# Table of ionisation energy and band gap for films that contain oxygen

This table covers 7 films that contain oxygen. For each of them it gives the ionisation energy and band gap. The values come from HSE06+D3(BJ) calculations run in VASP. The calculations used structures relaxed earlier with PBE.

<table>
<tr><th>crystal</th><th>crystal structure</th><th>film</th><th>ionisation energy (eV)</th><th>band gap (eV)</th></tr>
<tr><td>K2Si2Pb2O7(10-10)</td><td>P-3</td><td>14.9 Å</td><td>5.542</td><td>4.21</td></tr>
<tr><td>Mg3ZnO4(010)</td><td>C2/m</td><td>7.6 Å</td><td>5.648</td><td>2.74</td></tr>
<tr><td>MgPbO2(100)</td><td>P4/nmm</td><td>9.6 Å</td><td>5.686</td><td>2.35</td></tr>
<tr><td>MgO(001)</td><td>rock salt</td><td>17.0 Å</td><td>6.381</td><td>4.96</td></tr>
<tr><td>MgZnO2(11-20)</td><td>P3m1</td><td>8.2 Å</td><td>6.875</td><td>3.70</td></tr>
<tr><td>LaBO3(010)</td><td>P2_1/m</td><td>5.1 Å</td><td>7.638</td><td>5.26</td></tr>
<tr><td>Al2O3(100)</td><td>C2/m</td><td>17.4 Å</td><td>8.131</td><td>5.94</td></tr>
</table>

Crystals with a larger band gap mostly have a higher ionisation energy as well. K2Si2Pb2O7(10-10) does not fit this pattern when set beside MgPbO2(100). Its band gap is larger, 4.21 eV against 2.35 eV. Its ionisation energy is lower, 5.542 eV against 5.686 eV. The mean ionisation energy is 6.147 eV for the 4 crystals that contain magnesium. For the rest it is 7.104 eV. The highest ionisation energy in the table belongs to Al2O3(100), with 8.131 eV. The lowest belongs to K2Si2Pb2O7(10-10), with 5.542 eV.